The following table contains lattice parameter a and density for 13 crystals of space group Fm-3m that contain chlorine. The values were calculated with UPET at the PET-OMAD-S level. The mean atomic mass given in the table is derived from the formula, not from the calculations.

```
crystal      a (Å)  mean atomic mass (u)  density (g/cm³)
K2TlBiCl6   11.254                    70              3.3
K2GaAgCl6    9.986                    47              3.1
Rb2AgBiCl6  10.626                    70              3.9
Rb2PbCl6    10.206                    66              3.7
K2InAgCl6   10.266                    51              3.2
Rb2SnCl6    10.096                    56              3.2
Cs2TeCl6    10.438                    67              3.5
Rb2ZrCl6    10.112                    53              3.1
K2LaCuCl6   10.354                    49              3.0
Cs2TlBiCl6  11.306                    89              4.1
Cs2InAgCl6  10.380                    70              4.2
RbK2BiCl6   11.422                    59              2.6
Cs2AgSbCl6  10.574                    71              4.0
```

- Crystals with a higher mean atomic mass tend to have a larger lattice parameter a as well.
- Against this trend, the lattice parameter a of Cs2InAgCl6 (10.380 Å) is smaller than that of RbK2BiCl6 (11.422 Å), even though the mean atomic mass of Cs2InAgCl6 (70 u) is higher than that of RbK2BiCl6 (59 u).
- The 4 crystals that contain bismuth have a mean lattice parameter a of 11.152 Å, the others one of 10.268 Å.
- Among the crystals listed, RbK2BiCl6 has the largest lattice parameter a, at 11.422 Å, and K2GaAgCl6 the smallest, at 9.986 Å.